**Crystals of three elements and their densities of states near the Fermi level**

For 7 crystals of three elements, the table gives the densities of states near the Fermi level. These values come from calculations with PBE, carried out in SIESTA 5.4.2. Unlike the other columns, the mean atomic mass needs no calculation beyond the chemical formula.

```
crystal   structure  DOS within 0.2 eV of the Fermi level (states/eV per atom)  mean atomic mass (u)
La2PdSi6       Amm2                                                      0.358                    61
LiGa2Ru     Heusler                                                      0.427                    62
MnMoB2       I4_1md                                                      0.477                    43
HfNbC2        P-6m2                                                      0.505                    74
HfV4N5         Immm                                                      0.693                    45
Co2SiGe      Pmc2_1                                                      0.703                    55
La2Ni2I       P-6m2                                                      1.020                   104
```

The highest density of states near the Fermi level in the table belongs to La2Ni2I, at 1.020 states/eV per atom, and the lowest to La2PdSi6, at 0.358 states/eV per atom. Between the mean atomic mass and the density of states near the Fermi level there is no clear relation in this table.